For 10 crystals of space group R-3m, the net spin moment per atom, Fermi velocity and density of states near the Fermi level were calculated in CP2K at the PBEsol level and are listed in the table.

| crystal | net moment per atom (μB) | mean Fermi velocity (×10⁵ m/s) | DOS within 0.2 eV of the Fermi level (states/eV per atom) |
|---|---|---|---|
| LiNiO2 | 0.2 | 1.7 | 0.6 |
| CoNi2Cu | 0.7 | 3.2 | 1.0 |
| CoCu | 0.8 | 3.7 | 0.9 |
| FeNi | 1.6 | 3.7 | 0.8 |
| CrMoN2 | 0.7 | 4.0 | 0.5 |
| FePt | 1.6 | 4.5 | 0.8 |
| NbCrN2 | 0.5 | 4.7 | 0.5 |
| CrWN2 | 0.7 | 4.8 | 0.5 |
| TaCrN2 | 0.5 | 5.2 | 0.5 |
| TiCrN2 | 0.5 | 5.4 | 0.3 |

- The highest density of states near the Fermi level in the table belongs to CoNi2Cu (1.0 states/eV per atom), the lowest to TiCrN2 (0.3 states/eV per atom).
- There is a general tendency for the density of states near the Fermi level to be lower in crystals where the Fermi velocity is higher.
- CoCu goes against this tendency. Its Fermi velocity is higher than that of LiNiO2 (3.7 ×10⁵ m/s against 1.7 ×10⁵ m/s), yet its density of states near the Fermi level is higher (0.9 states/eV per atom against 0.6 states/eV per atom).
- The 5 crystals that contain chromium have a mean density of states near the Fermi level of 0.5 states/eV per atom, the others one of 0.8 states/eV per atom.